# Volume per atom and band gap on the k-point mesh of crystals that contain rubidium

This entry covers 16 crystals that contain rubidium. Their volume per atom and band gap on the k-point mesh were calculated with PBE+U, using VASP. Zero stands for any gap under 0.1 eV.

| crystal | volume per atom (Å³) | gap on the k-point mesh (eV) |
|---|---|---|
| CsRb2FeF5 (P4/mbm) | 21.7 | 3.9 |
| Rb2Sc2Cr2O7 (P-3m1) | 21.2 | 0.0 |
| Cs2RbVF6 (P-1) | 20.9 | 2.6 |
| Rb3FePdO4 (Cmcm) | 20.4 | 0.7 |
| Rb2V2Al2O7 (P1) | 19.9 | 1.8 |
| CsRbCr2F10 (P2_1) | 17.8 | 1.8 |
| RbFeCu2O3 (Pnma) | 17.3 | 0.0 |
| RbNaFeO2 (C2/c) | 16.8 | 1.7 |
| RbVMn3O9 (P-6c2) | 16.3 | 0.1 |
| RbMnB3F12 (Cm) | 16.2 | 5.9 |
| Rb3Mn2CoF9 (P6_3/mmc) | 16.1 | 3.4 |
| RbCoRhF6 (Imma) | 16.0 | 1.1 |
| RbCoF3 (P-3m1) | 15.3 | 3.0 |
| RbCoPO4 (R-3) | 15.0 | 2.9 |
| Rb2Cr6O13 (C2/m) | 12.9 | 0.0 |
| RbLi7Co2O6 (C2/m) | 11.7 | 2.4 |

CsRb2FeF5 has the largest volume per atom in the table, at 21.7 Å³. RbLi7Co2O6 has the smallest, at 11.7 Å³. The volume per atom and the band gap on the k-point mesh show no clear relation in this table.

The mean volume per atom is 20.1 Å³ for the 3 crystals that contain caesium. It is 16.5 Å³ for the remaining ones. RbVMn3O9 and RbMnB3F12 are close in volume per atom: 16.3 Å³ and 16.2 Å³. In band gap on the k-point mesh they are far apart: 0.1 eV and 5.9 eV.